The table lists the Poisson's ratio and longitudinal speed of sound of 14 crystals of space group P4/nmm, calculated with r2SCAN in VASP.

| crystal | Poisson's ratio | longitudinal speed of sound (km/s) |
|---|---|---|
| MoO3 | 0.23 | 7.1 |
| WO3 | 0.26 | 6.6 |
| NbSiAs | 0.25 | 6.6 |
| CoSiGe | 0.34 | 5.9 |
| SrMgSi | 0.20 | 5.5 |
| Mg2Ge | 0.25 | 5.5 |
| PtSi | 0.31 | 4.9 |
| BaMgSi | 0.21 | 4.4 |
| ThSbTe | 0.29 | 3.7 |
| ThBiTe | 0.31 | 3.3 |
| ThBrN | 0.19 | 3.1 |
| RbMgBi | 0.24 | 2.8 |
| KCdBi | 0.28 | 2.5 |
| CsMgBi | 0.24 | 2.5 |

The longitudinal speed of sound does not follow the Poisson's ratio in any clear way here. The mean Poisson's ratio is 0.23 among the 5 crystals that contain magnesium, compared with 0.27 among the others.